Using VASP with PBE+U, we calculated the net spin moment per atom and band gap on the k-point mesh of 13 crystals of space group R-3m that contain oxygen. The table summarizes the values. A gap below 0.1 eV counts as zero. The mean atomic mass column follows from the chemical formula and does not depend on the calculations.

```
crystal      mean atomic mass (u)  net moment per atom (μB)  gap on the k-point mesh (eV)
Li5CrNi4O10                 24.07                       0.3                          0.00
CaCr3NiO8                   29.44                       0.6                          0.71
V3Cu3O8                     33.68                       0.1                          0.00
Mn2Co3CuO8                  34.16                       0.0                          0.57
Ni5CuO8                     34.64                       0.1                          0.00
Mn6GaO8                     35.16                       1.8                          0.00
BaSr2V2O8                   41.73                       0.0                          3.76
MnFe3Ag3O8                  44.94                       0.8                          0.92
Ni5BiO8                     45.03                       0.1                          0.00
K2CrPd3O6                   45.45                       0.2                          0.00
Cr3FeAg4O8                  48.21                       0.2                          0.69
Eu5ZrSn4O15                 62.63                       1.4                          0.30
Mn3Tl2BiO8                  65.04                       0.0                          0.00
```

No consistent pattern links the net spin moment per atom to the mean atomic mass here.